For this exercise I calculated the band gaps of 15 crystals that contain germanium with G0W0@PBE, running VASP, and collected the results in the table below. Before these calculations, I relaxed the crystal structures with a different method, PBEsol. I did not calculate the mean atomic mass. It comes directly from the chemical formula.

```
crystal	mean atomic mass (u)	band gap (eV)
Si3GeO8 (Pmmm)	23.74	6.643
SiGeO4 (I4_1md)	27.45	5.527
Ti2SiGeN4O2 (P1)	28.45	4.319
GeO2 (P4_12_12)	34.88	6.033
HfSi2GeO8 (C2/m)	36.27	5.429
ZrTiGe2O6 (Fm-3m)	38.03	1.790
Ge3SnO8 (P2)	38.72	3.357
Si3Ge (Imm2)	39.22	0.815
Si3Ge (P-6m2)	39.22	0.814
Hf3GeO8 (P-4m2)	61.34	2.451
SrMgGe (half-Heusler)	61.52	1.192
Si2Ge3Sn (I-4m2)	65.46	0.686
BaMgGe (half-Heusler)	78.09	0.353
Ti2Pt2SiGe (P-4m2)	97.77	1.282
CsGeI2Br (P4/mmm)	107.85	0.710
```

The band gap ranges from 0.353 eV for BaMgGe up to 6.643 eV for Si3GeO8. Crystals with a larger band gap mostly have a lower mean atomic mass. Compare Ti2Pt2SiGe with Si3Ge (P-6m2): with band gap values of 1.282 eV and 0.814 eV, the band gap of Ti2Pt2SiGe is larger. Its mean atomic mass, however, is higher, at 97.77 u against 39.22 u. I also find an exception in CsGeI2Br and BaMgGe. With a larger band gap than BaMgGe (0.710 eV versus 0.353 eV), CsGeI2Br still has a higher mean atomic mass, 107.85 u versus 78.09 u. Averaged over the 8 crystals that contain oxygen, the band gap is 4.444 eV, against 0.836 eV for the rest. These results do not show that every crystal here can be made, and a few exist only on paper.